**Results: Fermi velocity and formation energy for crystals of three elements**

This table holds the Fermi velocity and formation energy of 10 crystals of three elements, calculated with WC in SIESTA.

| crystal | mean Fermi velocity (×10⁵ m/s) | formation energy (eV/atom) |
|---|---|---|
| MgTa2Au (Pmmm) | 3.31 | 0.15 |
| TaWN (P3m1) | 6.42 | -0.59 |
| NiRu2Mo (P2/m) | 2.83 | 0.21 |
| Nb2AlC (R-3m) | 4.14 | -0.50 |
| CuAu2Sn (Heusler) | 9.46 | 0.00 |
| TiVGe2 (Pmm2) | 4.06 | -0.34 |
| TiVC2 (R-3m) | 4.19 | -0.79 |
| TiWGe2 (Pmm2) | 5.79 | -0.16 |
| TiAlNi2 (Heusler) | 3.09 | -0.66 |
| VWN2 (P3m1) | 1.93 | -0.83 |

CuAu2Sn has the highest Fermi velocity in the table, 9.46 ×10⁵ m/s, and VWN2 has the lowest Fermi velocity, 1.93 ×10⁵ m/s. In this set, knowing the formation energy of a crystal tells me little about its Fermi velocity.